Table of formation energy, elastic constant C11, transverse speed of sound and density: crystals that contain lanthanum

For 13 crystals that contain lanthanum, the formation energy, elastic constant C11, transverse speed of sound and density below were computed with SevenNet-l3i5 using SevenNet.

| crystal | structure | formation energy (eV/atom) | C11 (GPa) | transverse speed of sound (km/s) | density (g/cm³) |
|---|---|---|---|---|---|
| RbLaZr2S6 | P4/mmm | -1.57 | 140.0 | 2.8 | 3.95 |
| LaB6 | Pm-3m | -0.57 | 368.1 | 4.2 | 4.72 |
| LaS | rock salt | -2.17 | 183.7 | 2.3 | 5.59 |
| La2HSeSF | P-6m2 | -2.31 | 149.0 | 2.6 | 5.70 |
| La2HSe2F | P-6m2 | -2.28 | 142.2 | 2.5 | 6.11 |
| La3YO | Pm-3m | -1.11 | 80.3 | 1.6 | 6.15 |
| La2LuScO6 | P-6m2 | -3.51 | 204.4 | 3.0 | 6.26 |
| CaLaRu2O6 | Fm-3m | -1.81 | 253.9 | 2.7 | 6.37 |
| LaZnSbO | P4/nmm | -1.77 | 100.7 | 1.6 | 6.51 |
| La2MgGeO6 | P4/mmm | -2.73 | 292.1 | 3.7 | 6.54 |
| RbLaSn2O6 | P4/mmm | -2.09 | 260.7 | 3.6 | 6.60 |
| La3InO | Pm-3m | -1.46 | 89.1 | 1.6 | 6.80 |
| La2SnPbO6 | R-3 | -2.38 | 173.8 | 2.3 | 7.00 |

Where the elastic constant C11 is higher, the transverse speed of sound tends to be higher too. Compare LaS and RbLaZr2S6: the elastic constant C11 is 183.7 GPa against 140.0 GPa, so higher for LaS, but the transverse speed of sound of LaS, 2.3 km/s, is lower than the 2.8 km/s of RbLaZr2S6.